### Maximum zone-centre phonon frequency without LO shift and volume per atom of crystals that contain lead

The maximum zone-centre phonon frequency without LO shift and volume per atom shown here for 9 crystals that contain lead were obtained by calculation, with PBE as the method and the unnamed code as the program.

| crystal | max. phonon at Γ, no LO shift (cm⁻¹) | volume per atom (Å³) |
|---|---|---|
| CaZr2PbO6 (P4/mmm) | 757.59 | 14.40 |
| CdPbSe2 (R-3m) | 144.98 | 26.64 |
| ZrTi2Pb3O9 (Cmm2) | 751.33 | 14.31 |
| SnPbTeS (R3m) | 160.28 | 30.06 |
| SnPb (R-3m) | 77.03 | 30.11 |
| Ge13Pb3 (P3m1) | 251.65 | 27.27 |
| LiTiPbH6 (F-43m) | 1606.08 | 11.61 |
| Zn2PbSe2S (P-3m1) | 212.05 | 21.53 |
| Sc2SnPbO6 (P4/mmm) | 677.92 | 13.67 |

The highest maximum zone-centre phonon frequency without LO shift in the table belongs to LiTiPbH6, at 1606.08 cm⁻¹, and the lowest to SnPb, at 77.03 cm⁻¹. There is an inverse tendency here: a larger volume per atom usually comes with a lower maximum zone-centre phonon frequency without LO shift. The tendency does not always hold. For CaZr2PbO6 the volume per atom is 14.40 Å³, for Sc2SnPbO6 it is 13.67 Å³. The maximum zone-centre phonon frequency without LO shift of CaZr2PbO6 is 757.59 cm⁻¹, which is higher than the 677.92 cm⁻¹ of Sc2SnPbO6. Volumes calculated with PBE tend to be slightly larger than measured ones, which makes the densities slightly too low.